We ran r2SCAN+D3(BJ) in VASP on 11 point defects in crystals that contain tungsten. What came out is the change in volume per atom, distance to the site's neighbours and maximum gap near the Fermi level you see in the table.

| crystal | crystal structure | defect | change in volume (%) | mean distance to neighbours (Å) | max. gap near the Fermi level (eV) |
|---|---|---|---|---|---|
| W2SeS3 | Cm | P-doped, cell of 36 atoms | -0.79 | 2.42 | 0.94 |
| W2Se3S | P3m1 | V-doped, cell of 24 atoms | -0.80 | 2.43 | 0.76 |
| W4Se3S5 | Pm | 25% V | -1.23 | 2.40 | 0.71 |
| WSeS | P6_3mc | P-doped, cell of 24 atoms | -0.56 | 2.40 | 0.70 |
| WMoSe4 | P-6m2 | As-doped, cell of 24 atoms | -0.79 | 2.52 | 0.62 |
| W4Te2SeS5 | Cm | 12.5% Ta | 0.41 | 2.47 | 0.51 |
| WMo3S8 | Pmm2 | P-doped, cell of 24 atoms | -0.82 | 2.41 | 0.43 |
| W2TeSe2S | P3m1 | 5.56% P | -0.37 | 2.38 | 0.41 |
| W2Mo2Se3S5 | P3m1 | Sb-doped, cell of 36 atoms | 1.57 | 2.74 | 0.32 |
| WSe2 | P6_3/mmc | Ru-doped, cell of 24 atoms | 0.21 | 2.51 | 0.27 |
| WMoTe2Se2 | P3m1 | Nb-doped, cell of 24 atoms | 0.43 | 2.66 | 0.25 |

For the maximum gap near the Fermi level, the two ends are P-doped W2SeS3 at 0.94 eV and Nb-doped WMoTe2Se2 at 0.25 eV. Now compare the change in volume per atom with the maximum gap near the Fermi level. A larger change in volume per atom mostly comes with a smaller maximum gap near the Fermi level. But look at P-doped WSeS and P-doped WMo3S8. P-doped WSeS has the larger change in volume per atom, -0.56 % against -0.82 %. Yet its maximum gap near the Fermi level is larger: 0.70 eV against 0.43 eV. Here's another one. P-doped W2SeS3 has the larger change in volume per atom, -0.79 % against -1.23 % for W4Se3S5 with 25% V. But its maximum gap near the Fermi level is larger: 0.94 eV against 0.71 eV.